## Crystals of space group Pmm2, with calculated lattice parameter a, formation energy and density

Using CP2K and optB88-vdW, the lattice parameter a, formation energy and density were calculated for 9 crystals of space group Pmm2. The results are tabulated below.

```
crystal,a (Å),formation energy (eV/atom),density (g/cm³)
Ti2BrN2Cl,3.3234,-1.792,3.76
SiGe,3.9742,0.028,3.79
AlGaSbAs,4.2393,-0.324,4.51
SiSn2Pb,4.5541,0.219,5.70
TaNbMo2Se8,3.4232,-0.740,6.79
ReMo3Te8,3.5979,-0.055,7.62
NbW3Se8,3.3817,-0.613,8.09
W3MoSi7Ge,3.2607,-0.090,9.00
Hf2TaNbN4,3.0513,-1.707,12.76
```

Among the crystals listed, SiSn2Pb has the highest formation energy, at 0.219 eV/atom, while Ti2BrN2Cl has the lowest, at -1.792 eV/atom. A larger lattice parameter a usually goes with a higher formation energy in this table. The trend does not hold for TaNbMo2Se8 and W3MoSi7Ge. Although the lattice parameter a of TaNbMo2Se8 is larger (3.4232 Å compared with 3.2607 Å), its formation energy of -0.740 eV/atom is lower than the -0.090 eV/atom of W3MoSi7Ge. With lattice parameters a of 3.3234 Å and 3.3817 Å, Ti2BrN2Cl and NbW3Se8 are nearly alike in this respect, but their formation energies, -1.792 eV/atom and -0.613 eV/atom, are clearly apart.

Calculations of this type leave open whether all of these crystals can be made, and a number of them exist only on paper.